Computed minimum direct gaps for crystals that contain molybdenum

This table gives calculated values, not measured ones: the minimum direct gaps of 11 crystals that contain molybdenum, obtained with LDA in Quantum ESPRESSO 7.5. The crystal structures come from a prior relaxation with rev-vdW-DF2. We take the mean atomic mass from the formula, not from the calculations.

```
crystal           minimum direct gap (eV)  mean atomic mass (u)
WMo3Te6S2 (Imm2)                     0.53                   108
MoTeSe (P6_3mc)                      1.24                   101
WMo3S8 (P-6m2)                       1.53                    61
WMoTe4 (Cm)                          0.94                   132
W3MoSe8 (P-6m2)                      1.25                   107
Mo4Te7Se (Pm)                        0.75                   113
WMoSe4 (P-3m1)                       1.27                    99
W3MoTe8 (Imm2)                       0.90                   139
W3MoSe8 (Pmm2)                       1.07                   107
WMoO6 (Pm)                           2.26                    47
MoO3 (Pnma)                          2.60                    36
```

- Of all entries, MoO3 reaches the largest minimum direct gap (2.60 eV), while WMo3Te6S2 shows the smallest (0.53 eV).
- Where the mean atomic mass is higher, the minimum direct gap is mostly smaller.
- Counter to this tendency, the minimum direct gap of WMoTe4 (0.94 eV) is larger than that of WMo3Te6S2 (0.53 eV), even though the mean atomic mass of WMoTe4 is higher (132 u vs 108 u).
- For the 5 crystals that contain tellurium, the mean minimum direct gap comes to 0.87 eV. The remaining crystals average 1.66 eV.